Here we compare distance to the site's neighbours, density of states near the Fermi level and change in volume per atom for 12 copper-doped crystals. The values come from calculations with r2SCAN, run in the unnamed code.

\begin{tabular}{lrrrrr}
\hline
crystal & crystal structure & defect & mean distance to neighbours (Å) & DOS within 0.4 eV of the Fermi level (states/eV per atom) & change in volume (\%) \\
\hline
LaAu & Cmcm & Cu-doped, −0.5\% biaxial strain in the (001) plane, cell of 24 atoms & 3.13 & 0.742 & -0.5 \\
Ta3Au & Pm-3n & Cu-doped, cell of 32 atoms & 2.83 & 1.022 & -0.8 \\
PtMo3 & Pm-3n & Cu-doped, cell of 32 atoms & 2.74 & 0.919 & -0.7 \\
TaBe2 & cubic Laves & Cu-doped, cell of 24 atoms & 2.71 & 0.500 & -2.8 \\
PtRu5 & P-6m2 & Cu-doped, +1.5\% biaxial strain in the (0001) plane, cell of 24 atoms & 2.70 & 1.024 & -0.3 \\
Ru & fcc & Cu-doped, cell of 27 atoms & 2.70 & 0.980 & -0.3 \\
V3Pt & Pm-3n & Cu-doped, cell of 32 atoms & 2.63 & 1.146 & -0.8 \\
Al3Ni2 & P-3m1 & Cu-doped, cell of 45 atoms & 2.56 & 0.246 & 0.4 \\
Al2CoRu & Heusler & Cu-doped, cell of 32 atoms & 2.55 & 0.334 & -0.3 \\
NiPdSi & P-62m & Cu-doped, cell of 27 atoms & 2.54 & 0.365 & 0.3 \\
NiSi & Pmmn & Cu-doped, cell of 32 atoms & 2.50 & 0.291 & 0.6 \\
MoN & P6\_3mc & Cu-doped, cell of 32 atoms & 2.21 & 0.401 & -0.2 \\
\hline
\end{tabular}

The largest change in volume per atom belongs to Cu-doped NiSi (0.6 %). The smallest change in volume per atom belongs to Cu-doped TaBe2 (-2.8 %). Change in volume per atom and distance to the site's neighbours tend to move in opposite directions. Where the change in volume per atom is larger, the distance to the site's neighbours is mostly smaller. Cu-doped LaAu goes against this. Its change in volume per atom is larger than that of Cu-doped TaBe2, -0.5 % against -2.8 %. Yet its distance to the site's neighbours is larger: 3.13 Å against 2.71 Å. Of the crystals listed, 3 contain nickel. On average their change in volume per atom is 0.4 %, against -0.7 % for the rest.